**Computed Fermi velocity, density and elastic constant C13 for a set of crystals of two elements**

Calculations with LDA in GPAW supply the Fermi velocity, density and elastic constant C13 of the 14 crystals of two elements gathered in the following table.

```
crystal            mean Fermi velocity (×10⁵ m/s)  density (g/cm³)  C13 (GPa)
MnFe2 (CdI2 type)                            3.07              9.4        167
CuIr (P4/mmm)                                3.56             16.9        244
VAl (P4/mmm)                                 3.60              4.8        113
VPd (P4/mmm)                                 3.94              9.8        169
WAs (I4_1md)                                 4.12             13.7        171
CoBi (NiAs type)                             4.48             12.8        101
Ta3Nb (P4/mmm)                               5.26             15.4        167
YB2 (P6/mmm)                                 5.90              5.3         94
NbRh (P4/mmm)                                6.33             10.8        195
NbIr (P4/mmm)                                6.39             15.6        229
WB2 (P6/mmm)                                 7.52             13.4        282
Li2Pt (P6/mmm)                               8.15              9.0         48
NbW3 (P4/mmm)                                8.27             17.0        194
TaW2 (I4/mmm)                                8.66             19.1        197
```

Of the crystals listed, WB2 has the highest elastic constant C13, 282 GPa, and Li2Pt the lowest, 48 GPa. Where the elastic constant C13 is higher, the density is usually higher too. An exception appears with WB2 and NbW3. Although WB2 has the higher elastic constant C13 (282 GPa against 194 GPa), its density of 13.4 g/cm³ is lower than the 17.0 g/cm³ of NbW3. For NbRh and TaW2, the elastic constant C13 is close (195 GPa and 197 GPa), whereas the density is not (10.8 g/cm³ and 19.1 g/cm³). Splitting the table, the 4 crystals that contain tungsten average 211 GPa in elastic constant C13, and the rest 153 GPa.